### Computed densities of states near the Fermi level, crystals of four elements

Entries: 17 crystals of four elements. Columns: densities of states near the Fermi level, as calculated with PBE in CP2K 2026.2. Structures were relaxed beforehand with PBEsol. Only the mean atomic mass is not computed here. It is derived from the formula.

| crystal | DOS within 0.2 eV of the Fermi level (states/eV per atom) | mean atomic mass (u) |
|---|---|---|
| Sc2V2NiAg (P4/mmm) | 1.04 | 59.7 |
| CoNiMoSi3 (R3m) | 0.64 | 49.6 |
| SrPdPtAs2 (P4/nmm) | 0.56 | 107.8 |
| Zr3Ta2CN4 (Amm2) | 0.45 | 70.4 |
| SrSn2PbSe6 (P4/mmm) | 0.43 | 100.6 |
| Al2SnPbO6 (Fm-3m) | 0.43 | 47.6 |
| In2Au3Pd2Sn3 (P2/m) | 0.40 | 139.0 |
| SrCaMo2O6 (P4/mmm) | 0.34 | 41.6 |
| Li2NiCuO4 (I-4m2) | 0.32 | 25.0 |
| ZnAlAuO4 (R3m) | 0.30 | 50.5 |
| CoNi3Si2Ge2 (Pm) | 0.30 | 54.6 |
| KCrSbO3 (Imm2) | 0.29 | 43.5 |
| Sr2ZrVO6 (P4/mmm) | 0.29 | 41.3 |
| LiScTaS4 (P2/m) | 0.28 | 51.6 |
| NiPdIr2Si4 (Pm) | 0.26 | 82.7 |
| Au4BN2Cl (P4/mmm) | 0.19 | 107.8 |
| Ba2NbBiO6 (P4/mmm) | 0.12 | 67.3 |

The density of states near the Fermi level is highest for Sc2V2NiAg and lowest for Ba2NbBiO6, at 1.04 states/eV per atom and 0.12 states/eV per atom. Across these entries the density of states near the Fermi level and the mean atomic mass vary without a clear pattern between them.